# Elastic constant C12, shear modulus and lattice parameter a in crystals of space group P4/mmm that contain tellurium, calculated values

The table lists elastic constant C12, shear modulus and lattice parameter a for 6 crystals of space group P4/mmm that contain tellurium. All values were calculated with PBEsol in the unnamed code.

```
crystal       C12 (GPa)  shear modulus (GPa)   a (Å)
CdPtTeSe          115.2                33.04  3.9091
ZnHgTeS            57.5                28.39  4.0243
PtPbTeSe           99.5                31.57  4.0383
Sn2Pb2TeSe2S       61.4                27.75  4.2912
HgSnPb2Te4         48.6                18.56  4.4393
SrCaTe2            34.6                23.31  4.5693
```

The highest shear modulus is that of CdPtTeSe, at 33.04 GPa. The lowest shear modulus is that of HgSnPb2Te4, at 18.56 GPa. The shear modulus mostly runs against the lattice parameter a. A larger lattice parameter a tends to mean a lower shear modulus. Compare PtPbTeSe with ZnHgTeS. PtPbTeSe has the larger lattice parameter a (4.0383 Å against 4.0243 Å), but its shear modulus is higher (31.57 GPa against 28.39 GPa). The mean shear modulus is 30.79 GPa over the 3 crystals that contain selenium. Over the others it is 23.42 GPa.

Not every crystal here is known to be makeable. Some are only hypothetical.